### The density of states near the Fermi level and Fermi velocity of crystals that contain silicon

Here are the density of states near the Fermi level and Fermi velocity I calculated for 10 crystals that contain silicon, using WC as implemented in SIESTA 5.4.2. For the structures, I took the ones previously relaxed with PBE. I included the mean atomic mass, though it comes from the formula alone and not from the calculations.

| crystal | DOS within 0.2 eV of the Fermi level (states/eV per atom) | mean atomic mass (u) | mean Fermi velocity (×10⁵ m/s) |
|---|---|---|---|
| Pd2SiGe (Pmm2) | 0.4 | 78.4 | 7.0 |
| Si2GeC (R3m) | 0.2 | 35.2 | 6.3 |
| Pt2SiGe (Pmm2) | 0.5 | 122.7 | 5.6 |
| Ni2SiGe (Pmm2) | 0.5 | 54.5 | 5.3 |
| TaSiC2 (P-4m2) | 0.5 | 58.3 | 4.0 |
| MoSiC2 (P-4m2) | 0.7 | 37.0 | 3.8 |
| NbSiC2 (P-4m2) | 0.6 | 36.3 | 3.4 |
| NbNiSi (half-Heusler) | 1.0 | 59.9 | 3.0 |
| CoRe2Si (F-43m) | 0.7 | 114.9 | 2.9 |
| VNiSi (half-Heusler) | 1.3 | 45.9 | 1.3 |

The Fermi velocity ranges from 1.3 ×10⁵ m/s for VNiSi up to 7.0 ×10⁵ m/s for Pd2SiGe. The density of states near the Fermi level and the Fermi velocity broadly run against each other here, so that a higher density of states near the Fermi level usually comes with a lower Fermi velocity. Pd2SiGe and Si2GeC go against the trend. With a density of states near the Fermi level of 0.4 states/eV per atom, Pd2SiGe lies above Si2GeC at 0.2 states/eV per atom, while its Fermi velocity is higher, at 7.0 ×10⁵ m/s against 6.3 ×10⁵ m/s.